Calculations with r2SCAN in GPAW 26.7.0 were made for 7 point defects in crystals that contain vanadium, and the maximum atomic spin moment and density of states near the Fermi level obtained from them are listed below.

<table>
<tr><th>crystal</th><th>crystal structure</th><th>defect</th><th>max. spin moment of an atom (μB)</th><th>DOS within 0.4 eV of the Fermi level (states/eV per atom)</th></tr>
<tr><td>VCrSiC</td><td>R3m</td><td>25% Ta</td><td>2.463</td><td>0.514</td></tr>
<tr><td>TaNbV2O8</td><td>Cmm2</td><td>Nb-on-V antisite (site 2 of 2), cell of 24 atoms</td><td>2.159</td><td>0.270</td></tr>
<tr><td>VO2</td><td>P4_2/mnm</td><td>25% W</td><td>1.635</td><td>0.360</td></tr>
<tr><td>VPt3</td><td>I4/mmm</td><td>16.7% Au</td><td>1.445</td><td>0.752</td></tr>
<tr><td>TaNb2VO8</td><td>Cmm2</td><td>Nb vacancy (site 2 of 2), cell of 23 atoms</td><td>1.152</td><td>0.204</td></tr>
<tr><td>VPbO3</td><td>P4mm</td><td>16.7% N</td><td>0.932</td><td>0.072</td></tr>
<tr><td>VMoO5</td><td>P4/n</td><td>10% N</td><td>0.866</td><td>0.047</td></tr>
</table>

The maximum atomic spin moment ranged from 0.866 μB for VMoO5 with 10% N to 2.463 μB for VCrSiC with 25% Ta. Crystals with a higher density of states near the Fermi level tended to have a larger maximum atomic spin moment as well. An exception was found in VPt3 with 16.7% Au and the Nb-on-V antisite in TaNbV2O8. Although the density of states near the Fermi level was higher for VPt3 with 16.7% Au (0.752 states/eV per atom) than for the Nb-on-V antisite in TaNbV2O8 (0.270 states/eV per atom), the maximum atomic spin moment of VPt3 with 16.7% Au was smaller: 1.445 μB against 2.159 μB.